The table below lists the surface energy and work function of 9 films with (10-10) faces that contain oxygen. All values were calculated with PBEsol in VASP.

```
crystal,crystal structure,film,surface energy (J/m²),work function (eV)
InAuO2(10-10),R-3m,3.8 Å,1.2,5.7
CuScO2(10-10),R-3m,3.7 Å,2.2,4.5
Sc2CO(10-10),R-3m,3.7 Å,2.3,3.2
Ti2O(10-10),CdI2 type,12.8 Å,2.9,3.7
InCuO2(10-10),R-3m,5.7 Å,1.3,5.6
Y2CO(10-10),R-3m,5.0 Å,2.0,3.4
CuO(10-10),wurtzite,5.3 Å,0.5,5.7
MgPdO2(10-10),R-3m,3.5 Å,0.9,4.9
InAgO2(10-10),R-3m,4.7 Å,1.5,5.5
```

Crystals with a larger work function tend to have a lower surface energy. The tendency does not hold for InCuO2(10-10) and MgPdO2(10-10). Although the work function is larger for InCuO2(10-10), at 5.6 eV compared with 4.9 eV, its surface energy of 1.3 J/m² is higher than the 0.9 J/m² of MgPdO2(10-10). The surface energy ranges from 0.5 J/m² for CuO(10-10) to 2.9 J/m² for Ti2O(10-10).